**Data for point defects in crystals that contain indium: calculated change in volume per atom and distance to the site's neighbours**

The following data cover 11 point defects in crystals that contain indium. For each, the table gives the change in volume per atom and distance to the site's neighbours, calculated with PBE in GPAW.

```
crystal     crystal structure                      defect  change in volume (%)  mean distance to neighbours (Å)
In2AsP                     Cm                    8.33% Sn                   1.2                             2.65
In4SbAs3                P-43m  Te-doped, cell of 32 atoms                   0.8                             2.92
LiInS2                  I-42d                    6.25% Sb                   2.2                             2.81
LaIn3              Cu3Au type                    16.7% Sb                   0.7                             3.39
In2CS                     R3m                    12.5% Hg                   0.9                             2.29
Ga5InAs6                   Cm                      20% Fe                  −1.9                             2.40
LuInCu2               Heusler                      25% Ag                   4.6                             2.92
AlIn2As3                I-4m2  Si-doped, cell of 30 atoms                   0.6                             2.47
GaInTe2                  R-3m  Ge-doped, cell of 28 atoms                   0.3                             3.00
ScAlGaInS6                 R3  Sn-doped, cell of 40 atoms                   1.7                             2.63
GaInSb2                   R3m  Hg-doped, cell of 28 atoms                  −0.4                             2.80
```

The largest change in volume per atom in the table belongs to LuInCu2 with 25% Ag (4.6 %). The smallest change in volume per atom belongs to Ga5InAs6 with 20% Fe (−1.9 %). The distance to the site's neighbours does not follow the change in volume per atom in any clear way across the crystals listed. For the 4 crystals that contain gallium, the mean change in volume per atom comes to −0.1 %. The remaining crystals give a mean of 1.6 %.